# Arsenic vacancies: calculated outward shift of the neighbours and maximum shift of a host atom

We calculate the outward shift of the neighbours and maximum shift of a host atom of 11 arsenic vacancies with GFN1-xTB, using tblite, and collect the results in the table below.

| crystal | crystal structure | defect | mean outward shift of neighbours (Å) | max. shift of a host atom (Å) |
|---|---|---|---|---|
| Al4AsP3 | R3m | As vacancy, cell of 31 atoms | -0.42 | 0.53 |
| Ga3BAs4 | P3m1 | As vacancy (site 3 of 4), cell of 31 atoms | 0.34 | 0.59 |
| Al2Ga4As3P3 | Cm | As vacancy (next to 2 Al and 2 Ga), cell of 35 atoms | -0.31 | 0.60 |
| GaAs | I-4m2 | As vacancy, −3% biaxial strain in the (001) plane, cell of 31 atoms | -0.47 | 0.62 |
| Ga6SbAs5 | P3m1 | As vacancy (site 5 of 5), cell of 35 atoms | -0.50 | 0.65 |
| Ga2InAs3 | Imm2 | As vacancy (next to 2 Ga and 2 In), cell of 29 atoms | -0.52 | 0.68 |
| Al2Ga2SbAs3 | Amm2 | As vacancy (site 2 of 2), cell of 47 atoms | -0.52 | 0.69 |
| AlGa5As6 | Pm | As vacancy (site 4 of 6), cell of 23 atoms | -0.22 | 0.73 |
| Al2Ga5As6P | R3m | As vacancy (site 1 of 6), cell of 41 atoms | -0.25 | 0.73 |
| Al5GaAs6 | Cm | As vacancy (site 4 of 6), cell of 35 atoms | -0.32 | 0.73 |
| In6As5P | C222 | As vacancy (site 3 of 3), cell of 23 atoms | -0.47 | 0.78 |

This set of crystals shows no clear link between maximum shift of a host atom and outward shift of the neighbours.